# Calculated volume per atom and density of crystals with the cubic Laves structure that contain cadmium

The table below lists the volume per atom and density of 13 crystals with the cubic Laves structure that contain cadmium, calculated with PBE in VASP. The mean atomic mass listed in the table is not a calculated result. It follows directly from the chemical formula.

```
crystal	volume per atom (Å³)	mean atomic mass (u)	density (g/cm³)
Li2Cd	17.8	42.10	3.92
Na2Cd	30.8	52.80	2.84
CdAg2	20.2	109.38	8.98
CdAu2	20.3	168.78	13.81
Sc2Cd	24.1	67.44	4.64
CdRe2	17.4	161.61	15.40
RbCd2	34.4	103.43	5.00
CdCo2	13.9	76.76	9.19
Cd2S	22.0	85.63	6.46
CdGe2	21.6	85.89	6.59
Cd2H	22.8	75.28	5.48
CsCd2	38.0	119.24	5.22
AlCd2	23.1	83.93	6.03
```

Of the crystals in the table, CsCd2 has the largest volume per atom (38.0 Å³) and CdCo2 the smallest (13.9 Å³). In most cases, a crystal with a higher density has a smaller volume per atom. The tendency does not hold for AlCd2 and Li2Cd. Although the density of AlCd2 is higher (6.03 g/cm³, compared with 3.92 g/cm³), its volume per atom of 23.1 Å³ is larger than the 17.8 Å³ of Li2Cd. Density follows from the mean atomic mass and the volume per atom. For AlCd2 the heavier atoms, at 83.93 u on average against 42.10 u for Li2Cd, more than compensate for its larger volume per atom, so AlCd2 is the denser. With PBE, the calculated volumes are usually somewhat larger than measured, and the densities therefore somewhat smaller.